Calculated distance to the site's neighbours and change in volume per atom of point defects in crystals that contain carbon

For 10 point defects in crystals that contain carbon, the distance to the site's neighbours and change in volume per atom were calculated with PET-OMAD-S using UPET, and the results are collected below.

```
crystal    crystal structure                                             defect  mean distance to neighbours (Å)  change in volume (%)
TaSi4C5                 Imm2                                            12.5% P                             1.81                −1.230
NbSiC2                 P-4m2                          N-doped, cell of 32 atoms                             1.98                −0.728
HfTiCN                 I-4m2                          V-doped, cell of 32 atoms                             2.21                −0.487
ZrTi2C              P6_3/mmc                                            12.5% P                             2.29                 2.240
Ta3AlC2             P6_3/mmc                                            5.56% W                             2.20                −0.317
LiC                     Immm  6.25% Mg, −1.5% biaxial strain in the (100) plane                             2.16                −0.304
Ge3C                     R3m                                            8.33% P                             2.04                −0.835
Ta5NbC6                 Pmmm                                             20% Mo                             2.22                −1.070
Cu3HgC                  R-3m                         Pb-doped, cell of 35 atoms                             2.90                 1.370
Zr2Hf2CN3                R3m                         Bi-doped, cell of 32 atoms                             2.45                 2.376
```

The change in volume per atom is usually larger where the distance to the site's neighbours is larger. Ta5NbC6 with 20% Mo runs against this trend: its distance to the site's neighbours is larger than that of LiC with 6.25% Mg (2.22 Å against 2.16 Å), yet its change in volume per atom is smaller (−1.070 % against −0.304 %). The mean change in volume per atom is −0.872 % among the 3 crystals that contain tantalum and 0.519 % among the rest. Bi-doped Zr2Hf2CN3 has the largest change in volume per atom (2.376 %) and TaSi4C5 with 12.5% P the smallest change in volume per atom (−1.230 %).